## The band gaps of crystals that contain sodium as calculated

I used VASP with G0W0@r2SCAN to calculate the band gaps of 8 crystals that contain sodium. The table collects the results. All calculations start from structures that I relaxed earlier with HSE06. The mean atomic mass is listed for reference and follows from the formula alone.

\begin{tabular}{lrrr}
\hline
crystal & structure & mean atomic mass (u) & band gap (eV) \\
\hline
Na2BH4ClO4 & P4/nmm & 13 & 8.085 \\
Na4InBH8Cl2O8 & P-4m2 & 18 & 6.905 \\
Na2InH4O4F & P4/nmm & 21 & 6.239 \\
Na2InH4ClO4 & P4/nmm & 22 & 6.428 \\
Na2InH4BrO4 & P4/nmm & 26 & 6.119 \\
Na2InH4IO4 & P4/nmm & 30 & 5.734 \\
NaCdF3 & cubic perovskite & 38 & 5.980 \\
Na2BiSbO4 & C2 & 55 & 2.531 \\
\hline
\end{tabular}

No crystal here has a band gap above that of Na2BH4ClO4 (8.085 eV) or below that of Na2BiSbO4 (2.531 eV). Crystals with a larger band gap mostly have a lower mean atomic mass. The tendency does not hold for Na2InH4ClO4 and Na2InH4O4F. The band gap of Na2InH4ClO4 is larger (6.428 eV against 6.239 eV), but its mean atomic mass (22 u) is higher than that of Na2InH4O4F (21 u). I split the table into the 3 crystals that contain chlorine and the others. The mean band gap is 7.139 eV for the first group and 5.321 eV for the second. One element changes down its group in Na2InH4ClO4 6.428 eV, Na2InH4BrO4 6.119 eV, Na2InH4IO4 5.734 eV, and each time the band gap goes down.